# Lattice parameter a and density for crystals with the zinc-blende structure: calculated values

We computed lattice parameter a and density with PET-OMat-S in UPET for 18 crystals with the zinc-blende structure, and the table gives the results. The mean atomic mass simply comes from the formula and is not an output of the calculations.

| crystal | mean atomic mass (u) | a (Å) | density (g/cm³) |
|---|---|---|---|
| BeO | 12.5 | 3.84 | 2.94 |
| MnN | 34.5 | 4.30 | 5.74 |
| TiN | 30.9 | 4.60 | 4.22 |
| MgO | 20.2 | 4.62 | 2.72 |
| NbN | 53.5 | 4.79 | 6.47 |
| ZrN | 52.6 | 4.97 | 5.69 |
| ZrC | 51.6 | 5.09 | 5.19 |
| FeSi | 42.0 | 5.16 | 4.06 |
| NdO | 80.1 | 5.55 | 6.23 |
| PdGe | 89.5 | 5.65 | 6.60 |
| TaSi | 104.5 | 5.77 | 7.24 |
| GaSe | 74.3 | 6.19 | 4.17 |
| GeSn | 95.7 | 6.21 | 5.30 |
| GaSb | 95.7 | 6.22 | 5.30 |
| PbS | 119.6 | 6.63 | 5.45 |
| TlSe | 141.7 | 6.74 | 6.15 |
| InBi | 161.9 | 6.86 | 6.65 |
| YSb | 105.3 | 6.96 | 4.16 |

On the whole, the lattice parameter a follows the mean atomic mass: a crystal with a higher mean atomic mass usually has a larger lattice parameter a. The tendency does not hold for NbN and FeSi. The mean atomic mass is 53.5 u for NbN and 42.0 u for FeSi, while the lattice parameter a is 4.79 Å and 5.16 Å respectively, so the lattice parameter a of NbN is smaller. A mean lattice parameter a of 4.67 Å holds for the 4 crystals that contain nitrogen, while the rest average 5.82 Å. The largest lattice parameter a in the table belongs to YSb (6.96 Å), the smallest to BeO (3.84 Å).